### Calculated volume per atom, formation energy and band gap of crystals that contain calcium

The values in the table come from r2SCAN calculations in the unnamed code and give the volume per atom, formation energy and band gap of 10 crystals that contain calcium.

```
crystal,structure,volume per atom (Å³),formation energy (eV/atom),band gap (eV)
CaSi2,I4_1/amd,20.449,-0.406,0.00
Sr3CaSi8,R32,22.859,-0.412,0.00
CaCu2Ge2,I4/mmm,17.235,-0.414,0.00
CaCuAuSn2,P2/c,22.846,-0.416,0.00
Ca3LaSn2,P-3m1,30.920,-0.710,0.00
Ca3Ag3SbP2,P-62m,21.629,-0.828,0.00
Ca3BiP,P-6m2,36.471,-0.946,0.58
CaZn3O4,R3m,13.061,-1.895,1.47
CaLaRu2O6,Fm-3m,12.111,-2.096,0.00
Ca2ZrSnO6,Fm-3m,13.409,-2.889,4.55
```

The band gap and the formation energy largely run against each other: a larger band gap usually comes with a lower formation energy. Compared with CaLaRu2O6, Ca3BiP has a larger band gap, 0.58 eV against 0.00 eV, but a formation energy that is higher, -0.946 eV/atom against -2.096 eV/atom. The mean formation energy is -2.293 eV/atom among the 3 crystals that contain oxygen and -0.590 eV/atom among the others.